**Maximum zone-centre phonon frequency without LO shift and shear modulus of crystals of space group I-4**

Below are maximum zone-centre phonon frequency without LO shift and shear modulus of 9 crystals of space group I-4. All values were calculated with PET-OMAD-S using UPET.

```
crystal    max. phonon at Γ, no LO shift (cm⁻¹)  shear modulus (GPa)
MgAl2GeN4                                 704.0                98.98
MgGa2GeN4                                 682.0                92.31
MgIn2GeN4                                 667.9                64.83
CuAg2PS4                                  467.8                18.71
AlGaAg2S4                                 420.4                19.30
ZrSnS4                                    367.0                 6.20
NaGaSnS4                                  359.0                 7.37
VInHg2As4                                 323.6                10.92
Ga2CdTe4                                  216.3                17.72
```

The shear modulus and the maximum zone-centre phonon frequency without LO shift tend to increase together across the table. Compare Ga2CdTe4 with ZrSnS4: shear modulus 17.72 GPa and 6.20 GPa, maximum zone-centre phonon frequency without LO shift 216.3 cm⁻¹ and 367.0 cm⁻¹. Here the higher shear modulus comes with the lower maximum zone-centre phonon frequency without LO shift. The shear modulus is highest for MgAl2GeN4 at 98.98 GPa and lowest for ZrSnS4 at 6.20 GPa.